# Transverse speed of sound, elastic constant C12 and lattice parameter a in a set of crystals of space group Fd-3m

We calculated the transverse speed of sound, elastic constant C12 and lattice parameter a of 15 crystals of space group Fd-3m with MACE-MPA-0, using MACE, and the results are collected in the table.

```
crystal   transverse speed of sound (km/s)  C12 (GPa)   a (Å)
CsAlSe2                              1.084      27.90  10.838
Si3Sb4                               1.596      43.04  11.436
KFe2S6                               1.626      45.94  11.319
CsAlS2                               1.909      37.06  10.257
AuO2                                 1.999      86.93   9.209
Co3Se4                               2.360      73.14   9.926
Cd2Bi2O7                             2.592      64.47  10.856
NaTa2O6                              3.241      58.87  10.638
Sn3N4                                3.268     126.75   9.058
Zr3N4                                3.284     148.32   9.176
Sn2As2O7                             3.496      82.40  10.361
Nb2Cd2O7                             3.528     105.86  10.576
Cd2As2O7                             3.670     122.54   9.956
MgNiO2                               4.604     106.14   8.523
Sc2Ti2O7                             4.848     104.07   9.862
```

As a rule, though not a strict one, the crystals with a higher transverse speed of sound are also those with a higher elastic constant C12. The tendency does not always hold. For Sc2Ti2O7 the transverse speed of sound is 4.848 km/s, for Zr3N4 it is 3.284 km/s. The elastic constant C12 of Sc2Ti2O7 is 104.07 GPa, which is lower than the 148.32 GPa of Zr3N4. With transverse speeds of sound of 3.241 km/s and 3.268 km/s, NaTa2O6 and Sn3N4 are nearly level, whereas their elastic constants C12 of 58.87 GPa and 126.75 GPa are not.